### Defect formation energy, maximum shift of a host atom and outward shift of the neighbours for a set of point defects in crystals that contain aluminium

The table below lists the defect formation energy, maximum shift of a host atom and outward shift of the neighbours of 14 point defects in crystals that contain aluminium, all calculated with SevenNet-0 in SevenNet.

```json
[
  {"crystal": "Zn2Al3GaO8", "crystal structure": "Cm", "defect": "O vacancy (site 4 of 8), cell of 27 atoms", "defect formation energy (eV)": 3.99, "max. shift of a host atom (Å)": 0.38, "mean outward shift of neighbours (Å)": -0.09},
  {"crystal": "Al3GaSb3As", "crystal structure": "R3m", "defect": "Ga vacancy, cell of 31 atoms", "defect formation energy (eV)": 1.23, "max. shift of a host atom (Å)": 0.31, "mean outward shift of neighbours (Å)": -0.22},
  {"crystal": "ScAl5N6", "crystal structure": "Cm", "defect": "N vacancy (site 2 of 6), cell of 35 atoms", "defect formation energy (eV)": 4.88, "max. shift of a host atom (Å)": 0.13, "mean outward shift of neighbours (Å)": 0.01},
  {"crystal": "Al4GaAsP4", "crystal structure": "Cm", "defect": "Al vacancy (site 1 of 4), cell of 29 atoms", "defect formation energy (eV)": 3.36, "max. shift of a host atom (Å)": 0.27, "mean outward shift of neighbours (Å)": -0.26},
  {"crystal": "AlInO3", "crystal structure": "R32", "defect": "In-on-Al antisite, cell of 40 atoms", "defect formation energy (eV)": 3.71, "max. shift of a host atom (Å)": 0.23, "mean outward shift of neighbours (Å)": 0.17},
  {"crystal": "MgAlGaO4", "crystal structure": "R3m", "defect": "O vacancy (next to 1 Ga and 3 Mg), cell of 27 atoms", "defect formation energy (eV)": 5.80, "max. shift of a host atom (Å)": 0.70, "mean outward shift of neighbours (Å)": -0.15},
  {"crystal": "TiNbAlC", "crystal structure": "P-3m1", "defect": "C-on-Al antisite, cell of 32 atoms", "defect formation energy (eV)": 2.80, "max. shift of a host atom (Å)": 0.06, "mean outward shift of neighbours (Å)": 0.00},
  {"crystal": "TaNb2Al9", "crystal structure": "Immm", "defect": "Nb vacancy, cell of 35 atoms", "defect formation energy (eV)": 1.79, "max. shift of a host atom (Å)": 0.18, "mean outward shift of neighbours (Å)": -0.05},
  {"crystal": "Al2O3", "crystal structure": "Pbcn", "defect": "O vacancy (site 2 of 2), cell of 39 atoms", "defect formation energy (eV)": 7.61, "max. shift of a host atom (Å)": 0.25, "mean outward shift of neighbours (Å)": -0.08},
  {"crystal": "Zn2AlNi3", "crystal structure": "P4/mmm", "defect": "Zn-on-Al antisite, cell of 24 atoms", "defect formation energy (eV)": 0.89, "max. shift of a host atom (Å)": 0.03, "mean outward shift of neighbours (Å)": 0.02},
  {"crystal": "Sc2AlGaO6", "crystal structure": "R3", "defect": "Al vacancy, cell of 39 atoms", "defect formation energy (eV)": 12.04, "max. shift of a host atom (Å)": 0.27, "mean outward shift of neighbours (Å)": 0.24},
  {"crystal": "Al5Cu", "crystal structure": "Cmmm", "defect": "Cu vacancy, cell of 35 atoms", "defect formation energy (eV)": 0.48, "max. shift of a host atom (Å)": 0.03, "mean outward shift of neighbours (Å)": 0.00},
  {"crystal": "AlGa4As5", "crystal structure": "I-4", "defect": "As vacancy (next to 4 Ga), cell of 39 atoms", "defect formation energy (eV)": 2.61, "max. shift of a host atom (Å)": 0.42, "mean outward shift of neighbours (Å)": -0.42},
  {"crystal": "YScAlN3", "crystal structure": "P3m1", "defect": "Al-on-Y antisite, cell of 24 atoms", "defect formation energy (eV)": 1.28, "max. shift of a host atom (Å)": 0.55, "mean outward shift of neighbours (Å)": -0.12}
]
```

If we separate the 6 crystals that contain gallium from the rest, their mean maximum shift of a host atom is 0.39 Å, against 0.18 Å for the others. Crystals with a larger maximum shift of a host atom tend to have a smaller outward shift of the neighbours. An example of an exception is provided by the Al vacancy in Sc2AlGaO6 and the C-on-Al antisite in TiNbAlC. The maximum shift of a host atom is larger for the Al vacancy in Sc2AlGaO6 (0.27 Å) than for the C-on-Al antisite in TiNbAlC (0.06 Å), but the outward shift of the neighbours is larger for the Al vacancy in Sc2AlGaO6, at 0.24 Å against 0.00 Å.

The defect energies are for neutral defects, with atoms exchanged with the pure elements.